Distance to the site's neighbours and change in volume per atom in a set of point defects in crystals that contain caesium

The distance to the site's neighbours and change in volume per atom shown below were not measured but calculated, with PBEsol in Quantum ESPRESSO 7.5, for 14 point defects in crystals that contain caesium.

| crystal | crystal structure | defect | mean distance to neighbours (Å) | change in volume (%) |
|---|---|---|---|---|
| CsO | Immm | S-doped, cell of 32 atoms | 1.6862 | 3.7 |
| Cs2NiO2 | I4/mmm | Pt-doped, cell of 25 atoms | 1.8407 | 1.1 |
| Cs2TiF6 | P-3m1 | 8.33% O | 1.9058 | 0.7 |
| CsAgF3 | I4/mcm | 16.7% O | 1.9920 | 0.0 |
| CsCuO | Cmcm | 25% F | 2.0867 | 2.0 |
| Cs2WCl6 | Fm-3m | Se-doped, cell of 36 atoms | 2.2935 | 0.7 |
| Cs2TiCl6 | Fm-3m | Br-doped, cell of 36 atoms | 2.5196 | 0.7 |
| CsGeI2Br | Pmm2 | 25% Se | 2.5791 | -2.6 |
| Cs2Mg2I3Br3 | Pm | 16.7% Te | 2.8723 | -1.4 |
| Cs2CrS2 | Ibam | 25% Br | 3.1311 | 8.3 |
| Cs2O | Pnnm | Cl-doped, cell of 24 atoms | 3.2578 | 14.2 |
| Cs3CuO | P6_3/mmc | Cl-doped, cell of 30 atoms | 3.2601 | 5.4 |
| Cs2Hg3S4 | Ibam | 12.5% Ba | 3.2604 | -1.0 |
| Cs4IClF2 | P4/m | Te-doped, cell of 32 atoms | 3.7734 | 4.0 |

Sorting the table by distance to the site's neighbours leaves the values of change in volume per atom in no recognisable order, so the two appear unrelated in this set. Averaged over the 3 crystals that contain iodine, the distance to the site's neighbours is 3.0749 Å. For all the other crystals, the average is 2.4758 Å. Two crystals can be alike in one property and quite different in another. Cl-doped Cs2O and Cl-doped Cs3CuO have nearly the same distance to the site's neighbours, 3.2578 Å and 3.2601 Å, but their change in volume per atom differs clearly, at 14.2 % and 5.4 %. Reading down the column, we find that the distance to the site's neighbours is largest for Te-doped Cs4IClF2, at 3.7734 Å, and smallest for S-doped CsO, at 1.6862 Å.